## Crystals of space group Pm-3m that contain carbon: lattice parameter a and density

We calculated the lattice parameter a and density for 8 crystals of space group Pm-3m that contain carbon, using optB86b-vdW in VASP 6.6.1, and collected the results in the table that follows. We didn't calculate the mean atomic mass. You can read it off the chemical formula.

```
crystal  a (Å)  mean atomic mass (u)  density (g/cm³)
Re3SnC   4.149                 137.9           16.024
Hf4CN3   4.544                  96.0           13.595
Hf4C3N   4.602                  95.5           13.017
Ru3SnC   4.074                  86.8           10.658
ZrRu3C   4.074                  81.3            9.984
Ru3GaC   4.004                  77.0            9.955
Fe3SnC   3.812                  59.7            8.941
Mn3SnC   3.871                  59.1            8.461
```

If you run down the column, Hf4C3N has the largest lattice parameter a at 4.602 Å, and Fe3SnC has the smallest at 3.812 Å. There is a tendency here: where the density is higher, the lattice parameter a is usually larger too. An exception is Re3SnC: its density is higher than that of Hf4C3N (16.024 g/cm³ against 13.017 g/cm³), yet its lattice parameter a is smaller (4.149 Å against 4.602 Å).